**Table of change in volume per atom, maximum gap near the Fermi level and substitution energy for phosphorus-doped crystals**

r2SCAN calculations in the unnamed plane-wave code gave the change in volume per atom, maximum gap near the Fermi level and substitution energy listed here for 8 phosphorus-doped crystals.

| crystal | crystal structure | defect | change in volume (%) | max. gap near the Fermi level (eV) | substitution energy (eV) |
|---|---|---|---|---|---|
| SnO2 | Pa-3 | P-doped, cell of 24 atoms | 8.228 | 0.7 | 6.2 |
| Mg3BN3 | P6_3/mmc | P-doped, cell of 56 atoms | 3.647 | 1.1 | 2.5 |
| YCuO2 | R-3m | P-doped, cell of 52 atoms | 1.695 | 2.1 | 6.1 |
| KNaSe | half-Heusler | P-doped, cell of 24 atoms | 0.296 | 1.6 | 3.5 |
| ZnHgS2 | P3m1 | P-doped, cell of 36 atoms | -0.062 | 0.5 | 1.6 |
| BeTe | zinc blende | P-doped, cell of 54 atoms | -1.474 | 2.3 | 1.1 |
| Cd5Hg2Te6Se | Imm2 | P-doped, cell of 28 atoms | -2.556 | 0.6 | 1.5 |
| Ga4SnSb2Te | I-42m | P-doped, cell of 32 atoms | -2.773 | 0.5 | 0.4 |

Substitution energy and change in volume per atom mostly rise together: a higher substitution energy usually means a larger change in volume per atom. One exception is P-doped YCuO2 compared with P-doped Mg3BN3: a higher substitution energy (6.1 eV against 2.5 eV), but a smaller change in volume per atom (1.695 % against 3.647 %). P-doped SnO2 has the largest change in volume per atom in the table, 8.228 %, and P-doped Ga4SnSb2Te the smallest change in volume per atom, -2.773 %. Crystals that contain tellurium (3 in the table) average -2.268 % in change in volume per atom, the rest 2.761 %. Compare P-doped SnO2 and P-doped YCuO2: nearly equal substitution energy (6.2 eV, 6.1 eV), clearly different change in volume per atom (8.228 %, 1.695 %).

All defects are neutral. Their energies refer to atoms exchanged with the pure elements.